This section turns to 15 crystals that contain silver, whose band gaps were computed with HSE06 as implemented in PySCF 2.15.1 and are listed in the table that follows. The calculations start from crystal structures that had already been relaxed with r2SCAN. It should be kept in mind that the mean atomic mass is determined by the formula and is not an outcome of the calculations.

\begin{tabular}{lrrr}
\hline
crystal & structure & mean atomic mass (u) & band gap (eV) \\
\hline
InAgS2 & P-4m2 & 71.7 & 0.9 \\
Ag2SnPbO4 & P-6m2 & 75.7 & 0.8 \\
Ag2S & Pn-3m & 82.6 & 2.5 \\
K4Ag2AsP & Amm2 & 59.8 & 1.6 \\
YAgTeS & Pmm2 & 89.1 & 0.7 \\
K2AgP & Cmcm & 54.3 & 1.6 \\
Ag2Se & antifluorite & 98.2 & 0.0 \\
ScAgTeS & Pmm2 & 78.1 & 0.6 \\
NaAgSe & P4/nmm & 69.9 & 0.8 \\
Ag3SBr & R3 & 87.1 & 1.3 \\
K2AgAs & Cmcm & 65.2 & 1.6 \\
BaAgBi & P6\_3/mmc & 151.4 & 0.0 \\
AgCl & rock salt & 71.7 & 1.8 \\
SrAgCO3F & P-6m2 & 39.2 & 3.5 \\
Ba2Ag2CS & P-6m2 & 89.1 & 0.0 \\
\hline
\end{tabular}

In most cases, a crystal whose band gap is larger than that of another has the lower mean atomic mass of the two, though some pairs depart from this pattern. An exception can be seen in Ag2S compared with NaAgSe, since Ag2S has a larger band gap (2.5 eV as opposed to 0.8 eV) but a higher mean atomic mass (82.6 u as opposed to 69.9 u).